Table of density of states near the Fermi level and distance to the site's neighbours for point defects in crystals that contain nitrogen

For 16 point defects in crystals that contain nitrogen, we calculated the density of states near the Fermi level and distance to the site's neighbours with PBEsol, using VASP 6.6.1. The results are collected in the table below.

```
crystal    crystal structure                                                               defect  DOS within 0.4 eV of the Fermi level (states/eV per atom)  mean distance to neighbours (Å)
WMo3N4                 P-6m2                                                              6.25% O                                                       0.43                           2.2334
Re3N                    Amm2  Nb-doped, +3% biaxial strain in the (11-20) plane, cell of 32 atoms                                                       0.49                           2.8271
Zr2HfCN2                P3m1                                            O-doped, cell of 24 atoms                                                       0.29                           2.3502
ZrHf2NbN4               Cmmm                                           Cl-doped, cell of 32 atoms                                                       0.34                           2.4815
Al2In4PN5                 Cm                                           Ge-doped, cell of 24 atoms                                                       0.10                           1.9683
TaVN2                    P-6                                                             16.7% Sb                                                       0.26                           2.3574
VN                 NiAs type                                                                25% S                                                       0.60                           2.3289
Zr2CN                   R-3m                                            B-doped, cell of 28 atoms                                                       0.25                           2.3367
Ti3Nb2N5                C2/m                                            O-doped, cell of 30 atoms                                                       0.42                           2.2555
HfTi2CN2                Immm                      10% Bi, −0.8% biaxial strain in the (100) plane                                                       0.30                           2.3223
HfNbCN                 P-6m2                                            O-doped, cell of 32 atoms                                                       0.27                           2.2672
Ga3AsPN                 P3m1                                           Sn-doped, cell of 24 atoms                                                       0.14                           2.5538
ZrHfN2                P4/nmm                                            P-doped, cell of 32 atoms                                                       0.31                           2.4112
TaNbCN                   R3m                                                              14.3% O                                                       0.32                           2.3552
CrW2MoN4               P-3m1                                            V-doped, cell of 32 atoms                                                       0.46                           2.0885
Ti4C3N                 Pm-3m                                           Cl-doped, cell of 32 atoms                                                       0.28                           2.3371
```

The highest density of states near the Fermi level belongs to VN with 25% S, at 0.60 states/eV per atom. The lowest belongs to Ge-doped Al2In4PN5, at 0.10 states/eV per atom. We see no clear connection between the density of states near the Fermi level and the distance to the site's neighbours among these crystals.